### Table of density, minimum optical phonon frequency and formation energy for crystals that contain tungsten

Calculations with PET-MAD-S 1.6+D3(BJ), performed in UPET, provide the density, minimum optical phonon frequency and formation energy of the 13 crystals that contain tungsten shown below.

| crystal | structure | density (g/cm³) | min. optical phonon at Γ (cm⁻¹) | formation energy (eV/atom) |
|---|---|---|---|---|
| Li2TiWF12 | R-3m | 3.21 | -49.3 | -3.2007 |
| WMo3S8 | Pmm2 | 5.64 | 34.1 | -1.0569 |
| W2SnSe2S4 | Cm | 6.91 | 66.8 | -0.5695 |
| WMoTeS3 | Cm | 7.09 | 108.9 | -0.8171 |
| W3MoSe2S6 | Imm2 | 7.41 | 15.3 | -0.9295 |
| W2Mo2Te5S3 | Pm | 7.77 | 15.4 | -0.4686 |
| W4TeS7 | Cm | 7.89 | 118.3 | -0.8875 |
| WMoTeSe3 | Pmc2_1 | 8.14 | 20.8 | -0.5495 |
| WMoTe2Se2 | Pmn2_1 | 8.24 | 17.2 | -0.3763 |
| W3Se2S4 | Cm | 8.27 | 130.5 | -0.8856 |
| W2TeSe3 | P2_1/m | 9.20 | 18.8 | -0.4734 |
| W2TeSe3 | Imm2 | 9.20 | 16.7 | -0.4769 |
| W2TeSe3 | C2/m | 9.24 | 16.6 | -0.4762 |

Of the crystals listed, W2TeSe3 (C2/m) has the highest density, at 9.24 g/cm³, and Li2TiWF12 has the lowest, at 3.21 g/cm³. Across the table, the formation energy is usually higher where the density is higher. The tendency does not hold for W3Se2S4 and W2Mo2Te5S3: W3Se2S4 has the higher density of the two, 8.27 g/cm³ against 7.77 g/cm³, but its formation energy, -0.8856 eV/atom, is lower than that of W2Mo2Te5S3, -0.4686 eV/atom. The phonon table reports imaginary frequencies as negative values, and any such value indicates that the structure is not stable in this form.